**Volume per atom and band gap across crystals that contain potassium**

The 10 crystals that contain potassium in the table below are compared by their volume per atom and band gap. Every entry is a calculated value, obtained with PBEsol as implemented in GPAW.

| crystal | volume per atom (Å³) | band gap (eV) |
|---|---|---|
| CsKICl (P4/mmm) | 45.20 | 3.94 |
| KCaZrTaO6 (F-43m) | 13.24 | 2.69 |
| K2LiBiI6 (Fm-3m) | 41.36 | 1.90 |
| KYSn2O6 (I-42m) | 12.69 | 1.80 |
| KPbCl3 (cubic perovskite) | 34.80 | 1.75 |
| KSn2BiO6 (P4/mmm) | 13.24 | 1.70 |
| CsKSe3 (Cm) | 32.78 | 0.63 |
| KGa9Co2 (P6/mmm) | 17.19 | 0.00 |
| KMnFeAs2 (Cmme) | 19.14 | 0.00 |
| KCdI2Br (P4/mmm) | 37.35 | 0.00 |

No consistent connection between band gap and volume per atom can be read from these values. The band gaps given by PBEsol generally fall below the measured ones.